# Calculated mean nearest-neighbour distance, lattice parameter c and density for crystals of space group R3c that contain oxygen

What follows is a table of 13 crystals of space group R3c that contain oxygen, each given with its mean nearest-neighbour distance, lattice parameter c and density. None of these figures was measured: they come from calculations with PET-MAD-S 1.6, carried out in UPET.

\begin{tabular}{lrrr}
\hline
crystal & mean nearest-neighbour distance (Å) & c (Å) & density (g/cm³) \\
\hline
ScAlO3 & 1.9124 & 13.209 & 4.07 \\
LiNbO3 & 1.9106 & 13.895 & 4.66 \\
YScO3 & 2.0979 & 14.387 & 4.71 \\
ScGaO3 & 1.9565 & 13.798 & 5.07 \\
TiZnO3 & 1.8892 & 13.744 & 5.22 \\
AlGaO3 & 1.8800 & 13.196 & 5.31 \\
ScInO3 & 2.0783 & 14.469 & 5.65 \\
LaScO3 & 2.1349 & 14.046 & 5.76 \\
AlInO3 & 1.9292 & 13.384 & 6.19 \\
Ag3SeNO3 & 1.8676 & 11.531 & 6.49 \\
ZnGeO3 & 1.8927 & 13.067 & 6.51 \\
ZnSnO3 & 2.0044 & 14.049 & 6.84 \\
GaInO3 & 1.9748 & 13.811 & 7.03 \\
\hline
\end{tabular}

The spread in lattice parameter c is bounded by Ag3SeNO3, at 11.531 Å, and ScInO3, at 14.469 Å. Crystals with a larger mean nearest-neighbour distance tend, on the whole, to have a larger lattice parameter c as well. One departure from the rule concerns ScAlO3 and TiZnO3. Although ScAlO3 has the larger mean nearest-neighbour distance (1.9124 Å, compared with 1.8892 Å), its lattice parameter c of 13.209 Å is smaller than the 13.744 Å of TiZnO3. The sequence ScAlO3 13.209 Å, ScGaO3 13.798 Å, ScInO3 14.469 Å exchanges one element for the next one down its group, and the lattice parameter c increases steadily along the way.